### Mean nearest-neighbour distance and density for a set of crystals with the Heusler structure

The table below gives mean nearest-neighbour distance and density for 13 crystals with the Heusler structure, calculated with PBE using VASP 6.6.1. Keep in mind that the mean atomic mass is fixed by the formula alone and is not a calculated result.

| crystal | mean nearest-neighbour distance (Å) | density (g/cm³) | mean atomic mass (u) |
|---|---|---|---|
| Li2CdPd | 2.7151 | 6.27 | 58 |
| MgCd2Ag | 2.9708 | 7.34 | 89 |
| ZrAlCu2 | 2.7073 | 6.67 | 61 |
| ZrCdCu2 | 2.7782 | 8.32 | 83 |
| AlRu2W | 2.6476 | 12.00 | 103 |
| Li2MgPb | 2.9553 | 5.13 | 61 |
| Zr2MnAl | 2.8520 | 6.15 | 66 |
| GaCoW2 | 2.6489 | 14.40 | 124 |
| Sr2CdHg | 3.5012 | 6.13 | 122 |
| AlFe2W | 2.5345 | 10.68 | 81 |
| CaLi2Si | 2.8417 | 1.93 | 21 |
| Li2MgCd | 2.8983 | 3.34 | 38 |
| NiAg2Sn | 2.8244 | 9.41 | 98 |

- The largest mean nearest-neighbour distance here is that of Sr2CdHg, 3.5012 Å, and the smallest is that of AlFe2W, 2.5345 Å.
- The density and the mean nearest-neighbour distance mostly move in opposite directions: a higher density usually comes with a smaller mean nearest-neighbour distance.
- MgCd2Ag and CaLi2Si go against this tendency. MgCd2Ag has the higher density of the two (7.34 g/cm³ against 1.93 g/cm³), yet its mean nearest-neighbour distance (2.9708 Å) is larger than that of CaLi2Si (2.8417 Å).